# Crystals of space group P-42m that contain tin, calculated band gap, lattice parameter c, density and volume per atom

We ran SCAN calculations in VASP 6.6.1 for 6 crystals of space group P-42m that contain tin. The table shows the resulting band gap, lattice parameter c, density and volume per atom.

| crystal | band gap (eV) | c (Å) | density (g/cm³) | volume per atom (Å³) |
|---|---|---|---|---|
| HfSn3O8 | 2.435 | 5.32 | 8.2 | 11.2 |
| Si5Sn2C | 0.000 | 5.56 | 4.0 | 20.1 |
| Si6GeSn | 0.318 | 5.61 | 3.4 | 22.0 |
| Si5GeSn2 | 0.447 | 5.76 | 4.0 | 23.6 |
| Si5Sn2Pb | 0.185 | 5.87 | 4.8 | 25.5 |
| GeSnPb6 | 0.000 | 6.75 | 7.9 | 37.8 |

- Every crystal holds the same rank in volume per atom as in lattice parameter c.
- The largest lattice parameter c in the table belongs to GeSnPb6, at 6.75 Å. The smallest belongs to HfSn3O8, at 5.32 Å.
- Among the entries, 3 contain germanium. Their lattice parameter c averages 6.04 Å, while the other crystals average 5.58 Å.